Calculated shear modulus, volume per atom and minimum optical phonon frequency of crystals that contain rhenium

Below are calculated shear modulus, volume per atom and minimum optical phonon frequency for 8 crystals that contain rhenium. The method throughout is PET-OMAD-S, and the code is UPET. The mean atomic mass is not a calculated result. It follows directly from the formula.

```json
[
  {"crystal": "Re5As4 (I4/m)", "mean atomic mass (u)": 137, "shear modulus (GPa)": 55, "volume per atom (Å³)": 16.590, "min. optical phonon at Γ (cm⁻¹)": 103.7},
  {"crystal": "Re2Si (I4/mmm)", "mean atomic mass (u)": 134, "shear modulus (GPa)": 137, "volume per atom (Å³)": 13.427, "min. optical phonon at Γ (cm⁻¹)": 167.4},
  {"crystal": "ZrHfRe2Si2 (Amm2)", "mean atomic mass (u)": 116, "shear modulus (GPa)": 129, "volume per atom (Å³)": 15.606, "min. optical phonon at Γ (cm⁻¹)": 83.6},
  {"crystal": "ReB2 (P6_3/mmc)", "mean atomic mass (u)": 69, "shear modulus (GPa)": 255, "volume per atom (Å³)": 8.968, "min. optical phonon at Γ (cm⁻¹)": 146.7},
  {"crystal": "ReWO6 (Cmmm)", "mean atomic mass (u)": 58, "shear modulus (GPa)": 112, "volume per atom (Å³)": 14.766, "min. optical phonon at Γ (cm⁻¹)": 20.9},
  {"crystal": "ReW2O9 (P-3m1)", "mean atomic mass (u)": 58, "shear modulus (GPa)": 124, "volume per atom (Å³)": 13.582, "min. optical phonon at Γ (cm⁻¹)": 153.5},
  {"crystal": "Re3MoO12 (P4/mmm)", "mean atomic mass (u)": 53, "shear modulus (GPa)": 129, "volume per atom (Å³)": 13.273, "min. optical phonon at Γ (cm⁻¹)": 37.6},
  {"crystal": "NaReO4 (I4_1/a)", "mean atomic mass (u)": 46, "shear modulus (GPa)": 13, "volume per atom (Å³)": 13.979, "min. optical phonon at Γ (cm⁻¹)": 71.2}
]
```

The volume per atom and the shear modulus mostly move in opposite directions here, with a few crystals out of step. For ZrHfRe2Si2 and NaReO4 the rule breaks down. The volume per atom is 15.606 Å³ for ZrHfRe2Si2 and 13.979 Å³ for NaReO4, while the shear modulus is 129 GPa for ZrHfRe2Si2 and 13 GPa for NaReO4, so the shear modulus of ZrHfRe2Si2 is higher.